The table below lists the elastic constant C33 and estimated Vickers hardness of 18 crystals that contain antimony, all calculated with PET-OMat-S+D3(BJ) in UPET.

```json
[
  {"crystal": "AlGaIn2Sb4 (P-4m2)", "C33 (GPa)": 62.1, "estimated Vickers hardness (GPa)": 3.21},
  {"crystal": "InSb (wurtzite)", "C33 (GPa)": 80.4, "estimated Vickers hardness (GPa)": 2.52},
  {"crystal": "Ga5Sb4As (I-4)", "C33 (GPa)": 81.4, "estimated Vickers hardness (GPa)": 4.69},
  {"crystal": "GaIn2Sb3 (P3m1)", "C33 (GPa)": 81.5, "estimated Vickers hardness (GPa)": 2.94},
  {"crystal": "In2SbAs (P3m1)", "C33 (GPa)": 84.3, "estimated Vickers hardness (GPa)": 2.71},
  {"crystal": "Al2InSbAs2 (I-4m2)", "C33 (GPa)": 85.5, "estimated Vickers hardness (GPa)": 4.52},
  {"crystal": "InAlSb2 (P3m1)", "C33 (GPa)": 85.5, "estimated Vickers hardness (GPa)": 3.07},
  {"crystal": "Ga2InSb3 (P3m1)", "C33 (GPa)": 88.8, "estimated Vickers hardness (GPa)": 3.49},
  {"crystal": "AlIn3Sb3P (R3m)", "C33 (GPa)": 92.4, "estimated Vickers hardness (GPa)": 3.51},
  {"crystal": "Al4Sb2AsP (I-42m)", "C33 (GPa)": 97.8, "estimated Vickers hardness (GPa)": 5.20},
  {"crystal": "Al5Sb2P3 (I-4m2)", "C33 (GPa)": 99.5, "estimated Vickers hardness (GPa)": 5.30},
  {"crystal": "Ga2In3Sb2As3 (R3m)", "C33 (GPa)": 99.8, "estimated Vickers hardness (GPa)": 3.65},
  {"crystal": "GaAlSb2 (R3m)", "C33 (GPa)": 102.2, "estimated Vickers hardness (GPa)": 4.42},
  {"crystal": "Al2Ga4Sb3As3 (P3m1)", "C33 (GPa)": 116.4, "estimated Vickers hardness (GPa)": 4.88},
  {"crystal": "Al3SbAs2 (P3m1)", "C33 (GPa)": 130.3, "estimated Vickers hardness (GPa)": 5.24},
  {"crystal": "Al2GaSbP2 (P3m1)", "C33 (GPa)": 139.4, "estimated Vickers hardness (GPa)": 4.91},
  {"crystal": "Ga4B2Sb3As3 (P3m1)", "C33 (GPa)": 140.4, "estimated Vickers hardness (GPa)": 4.10},
  {"crystal": "InBSbP (R3m)", "C33 (GPa)": 171.6, "estimated Vickers hardness (GPa)": 6.40}
]
```

With 171.6 GPa, InBSbP shows the highest elastic constant C33 in the table, while the lowest elastic constant C33, 62.1 GPa, belongs to AlGaIn2Sb4. There is a general tendency for the elastic constant C33 to be higher where the estimated Vickers hardness is higher. An exception is Al4Sb2AsP: its estimated Vickers hardness (5.20 GPa) is higher than that of Ga4B2Sb3As3 (4.10 GPa), yet its elastic constant C33, 97.8 GPa, is lower than that of Ga4B2Sb3As3 (140.4 GPa). A further counterexample is given by Ga5Sb4As relative to Ga2InSb3. Here the higher estimated Vickers hardness belongs to Ga5Sb4As (4.69 GPa vs. 3.49 GPa), and yet Ga5Sb4As has a lower elastic constant C33, 81.4 GPa as opposed to 88.8 GPa. The 5 crystals that contain phosphorus have a mean elastic constant C33 of 120.1 GPa, compared with 95.3 GPa for the rest.